## Densities of crystals of two elements

This table lists the densities of 10 crystals of two elements, which I calculated with MACE-MPA-0+D3(BJ) in MACE. The mean atomic mass follows from the chemical formula alone, so it is not a computed result.

| crystal | structure | mean atomic mass (u) | density (g/cm³) |
|---|---|---|---|
| NaO | P-62m | 19 | 2.54 |
| SrC2 | C2/c | 37 | 3.28 |
| CdSb | Pbca | 117 | 6.75 |
| SnO2 | Imma | 50 | 3.82 |
| GaSe | P-6m2 | 74 | 5.02 |
| Na3Sb | P6_3/mmc | 48 | 2.88 |
| SnS2 | Pbcn | 61 | 4.61 |
| TeO3 | R-3c | 44 | 6.17 |
| IrSb3 | Im-3 | 139 | 9.23 |
| La2Se3 | R-3m | 103 | 5.25 |

- On the whole, a higher density goes with a higher mean atomic mass in this table.
- Compare TeO3 with SnS2. With 6.17 g/cm³ against 4.61 g/cm³, TeO3 has a higher density, yet its mean atomic mass of 44 u is lower than the 61 u of SnS2.
- SnS2 is the less dense of the two even though its atoms are heavier. The reason is that they take up more room, 21.968 Å³ per atom against 11.806 Å³ for TeO3, and density is the mean atomic mass divided by the volume per atom.